# Table of density of states near the Fermi level, work function and mean nearest-neighbour distance for films with (0001) faces

Here we report calculated density of states near the Fermi level, work function and mean nearest-neighbour distance for 13 films with (0001) faces. All values come from PBEsol calculations run in Quantum ESPRESSO 7.5.

| crystal | crystal structure | film | DOS within 0.2 eV of the Fermi level (states/eV per atom) | work function (eV) | mean nearest-neighbour distance (Å) |
|---|---|---|---|---|---|
| RbBa2Sn9(0001) | – | 8 Å, Ba at the surface | 1.0 | 3.3 | 3.1517 |
| Sc2Zr3(0001) | – | 13 Å, Sc at the surface | 1.2 | 3.9 | 3.0912 |
| RbLi2Sn9(0001) | – | 8 Å, Li at the surface | 0.4 | 3.4 | 2.9398 |
| Li(0001) | hcp | 5.0 Å | 0.5 | 3.4 | 2.9148 |
| Au(0001) | P6_3/mmc | 11.9 Å | 0.3 | 5.3 | 2.8675 |
| Ag(0001) | hcp | 4.7 Å | 0.3 | 4.7 | 2.8632 |
| Ti3Sn(0001) | P6_3/mmc | 4.7 Å | 2.0 | 4.3 | 2.7235 |
| Nb3Te4(0001) | P6_3/m | 5.4 Å | 0.6 | 4.5 | 2.7188 |
| Mo3Sn(0001) | – | 9 Å, Sn at the surface | 0.5 | 4.6 | 2.6590 |
| CuAu2(0001) | P-3m1 | 6.6 Å | 0.3 | 4.9 | 2.6471 |
| Cu(0001) | hcp | 4.1 Å | 0.4 | 4.9 | 2.5057 |
| Ni3Sn(0001) | P6_3/mmc | 4.2 Å | 1.4 | 4.7 | 2.4698 |
| Ta2Co9W(0001) | R-3m | 6.1 Å | 1.5 | 5.1 | 2.4663 |

Broadly, where the work function is larger, the mean nearest-neighbour distance is smaller. One exception is given by Au(0001) and Ni3Sn(0001): the work function is larger for Au(0001) (5.3 eV) than for Ni3Sn(0001) (4.7 eV), while the mean nearest-neighbour distance is larger for Au(0001) (2.8675 Å) than for Ni3Sn(0001) (2.4698 Å). Looking at the work function, the largest value belongs to Au(0001) (5.3 eV) and the smallest to RbBa2Sn9(0001) (3.3 eV).